The following table collects calculated values of the effective electron mass and band gap for 9 crystals of space group I-4m2. Each value was obtained with SCAN, as implemented in VASP 6.6.1. Structural relaxation preceded these calculations and was done with PBEsol.

| crystal | electron mass (mₑ) | band gap (eV) |
|---|---|---|
| AlIn2Sb2P | 0.05 | 0.47 |
| B5SbAs2P2 | 0.33 | 0.54 |
| KMnAuS2 | 0.20 | 0.61 |
| Ga2InAs2P | 0.05 | 0.68 |
| Ga5SbAs2P2 | 0.06 | 0.72 |
| Al5SbAs2P2 | 0.36 | 1.17 |
| Zn5TeSe2S2 | 0.14 | 1.62 |
| ScAl2N3 | 0.48 | 2.91 |
| TaNbB2O8 | 4.45 | 3.43 |

A larger effective electron mass usually goes together with a larger band gap in this table. B5SbAs2P2 and Ga5SbAs2P2 run against this tendency. B5SbAs2P2 has the larger effective electron mass (0.33 mₑ against 0.06 mₑ), yet its band gap is smaller (0.54 eV against 0.72 eV). In the sequence B5SbAs2P2 0.54 eV, Al5SbAs2P2 1.17 eV, Ga5SbAs2P2 0.72 eV, the band gap does not change monotonically.